For 10 point defects in crystals that contain chlorine we calculated the maximum shift of a host atom and maximum gap near the Fermi level with PBE, using Quantum ESPRESSO, and collected the results in the table below.

| crystal | crystal structure | defect | max. shift of a host atom (Å) | max. gap near the Fermi level (eV) |
|---|---|---|---|---|
| K3BrCl2 | P-6m2 | Br interstitial, cell of 25 atoms | 2.79 | 3.00 |
| Cs2KScCl6 | Fm-3m | K-on-Cs antisite, cell of 30 atoms | 0.04 | 4.02 |
| NaCl | rock salt | Cl vacancy, cell of 31 atoms | 0.03 | 4.18 |
| CsSrCl3 | Cmcm | Sr vacancy, cell of 29 atoms | 1.22 | 4.00 |
| Li6ZnCl8 | Fm-3m | F interstitial, cell of 31 atoms | 1.17 | 3.22 |
| CsRbClF | P4mm | F vacancy, cell of 31 atoms | 1.17 | 4.38 |
| CsK3Cl4 | Pm-3m | K vacancy, cell of 31 atoms | 0.22 | 4.87 |
| LuBi2ClO4 | P4/mmm | Bi vacancy, cell of 31 atoms | 0.29 | 1.91 |
| Cs2AgSbCl6 | Fm-3m | Cs vacancy, cell of 29 atoms | 0.13 | 1.44 |
| Na3ICl2 | P-3m1 | H interstitial, +2.4% biaxial strain in the (0001) plane, cell of 25 atoms | 0.15 | 1.31 |

Within this set, there is no clear link between maximum gap near the Fermi level and maximum shift of a host atom. The K-on-Cs antisite in Cs2KScCl6 (4.02 eV) and the Sr vacancy in CsSrCl3 (4.00 eV) are close in maximum gap near the Fermi level, but their maximum shifts of a host atom differ clearly, at 0.04 Å and 1.22 Å.